# Computed net spin moments per atom for a set of crystals that contain oxygen

The net spin moments per atom in this table belong to 16 crystals that contain oxygen and result from calculations with SCAN in VASP. The structures come from an earlier relaxation with r2SCAN, not with the method used here. You do not need a calculation for the mean atomic mass, since the formula already gives it.

| crystal | mean atomic mass (u) | net moment per atom (μB) |
|---|---|---|
| BaCaRu2O6 (I-42m) | 47.55 | 0.00 |
| KHf2TiO6 (Amm2) | 53.99 | 0.10 |
| CuSi2SnO6 (C2/c) | 33.44 | 0.10 |
| TiNbO4 (I-4m2) | 34.13 | 0.11 |
| TiTaO4 (I-4m2) | 48.80 | 0.14 |
| Sr2VO4 (I4/mmm) | 41.45 | 0.14 |
| CuRh2O4 (spinel) | 47.62 | 0.15 |
| Ti2TaVO8 (Pmmm) | 37.97 | 0.16 |
| TiVO4 (I-4m2) | 27.13 | 0.17 |
| Ba2CoMoO6 (Fm-3m) | 52.55 | 0.30 |
| TiV2WO8 (P2) | 38.47 | 0.33 |
| NiWO4 (P2/c) | 51.09 | 0.33 |
| TaVO4 (I-4m2) | 49.31 | 0.33 |
| VWO4 (Pnc2) | 49.80 | 0.47 |
| Ti2FeNiO6 (R3) | 30.63 | 0.60 |
| YFeO3 (P6_3/mmc) | 38.55 | 1.00 |

This set of crystals shows no clear link between net spin moment per atom and mean atomic mass. The net spin moment per atom ranges from 0.00 μB for BaCaRu2O6 up to 1.00 μB for YFeO3.

Not every crystal here is known to exist. Calculations of this kind do not show which ones can be made.